Below are calculated volume per atom, density of states near the Fermi level and Fermi velocity for 12 crystals that contain tantalum. The calculations used optB86b-vdW and ran in VASP.

\begin{tabular}{lrrr}
\hline
crystal & volume per atom (Å³) & DOS within 0.2 eV of the Fermi level (states/eV per atom) & mean Fermi velocity (×10⁵ m/s) \\
\hline
ZrTa (P-3m1) & 20.188 & 1.55 & 2.90 \\
TaNb (Cmmm) & 17.886 & 1.41 & 5.34 \\
TaAg3 (Cu3Au type) & 17.541 & 1.83 & 2.18 \\
TaW3 (Cu3Au type) & 16.772 & 1.40 & 3.48 \\
TaNbAsP (Imm2) & 16.725 & 0.17 & 3.21 \\
TaAl2Ni (I-4m2) & 14.610 & 0.78 & 3.23 \\
TaAlCoCu (Pmm2) & 13.649 & 0.67 & 3.30 \\
TaVC (P3m1) & 12.368 & 0.39 & 2.56 \\
TaCo3 (Cu3Au type) & 11.747 & 0.95 & 2.60 \\
TaNbC2 (P4/mmm) & 11.246 & 0.34 & 8.48 \\
TiTaC2 (P4/mmm) & 10.649 & 0.30 & 6.76 \\
TaVN2 (P-6m2) & 9.648 & 0.31 & 2.90 \\
\hline
\end{tabular}

As a rule, the density of states near the Fermi level goes up with the volume per atom. It is a tendency, not a law. The tendency does not hold for TaNbAsP and TaCo3. With 16.725 Å³ against 11.747 Å³, TaNbAsP has the larger volume per atom, but with 0.17 states/eV per atom against 0.95 states/eV per atom, its density of states near the Fermi level is lower.